# Calculated band gaps of crystals of space group P3m1 that contain nitrogen

Here we collect calculated band gaps for 15 crystals of space group P3m1 that contain nitrogen. The calculations used rSCAN and were run in GPAW. Structural relaxation was done beforehand with PBEsol. Unlike the other columns, the mean atomic mass follows from the chemical formula and needs no calculation.

```
crystal,mean atomic mass (u),band gap (eV)
ScAlN2,24.99,3.5
AlGa5N6,38.30,2.8
Sc2AlGa3N6,34.18,1.8
Al2InN3,35.13,1.6
AlGaInN3,42.26,1.2
GaInN2,53.14,0.7
GaIn2N3,56.90,0.3
Ga3AsN4,42.51,0.2
Ga3InAsN3,55.12,0.0
AlGaAsN,46.41,0.0
AlGa2InAs2N2,57.39,0.0
AlWN2,59.71,0.0
AlInSbN,69.39,0.0
Ni2NCl,41.71,0.0
Co2NCl,41.83,0.0
```

If we separate out the 4 crystals that contain arsenic, their mean band gap comes to 0.1 eV, against 1.1 eV for the rest. The band gap and the mean atomic mass tend to move in opposite directions here: a larger band gap usually comes with a lower mean atomic mass. GaInN2 and Ni2NCl go against this trend. GaInN2 has the larger band gap of the two (0.7 eV against 0.0 eV), yet its mean atomic mass (53.14 u) is higher than that of Ni2NCl (41.71 u).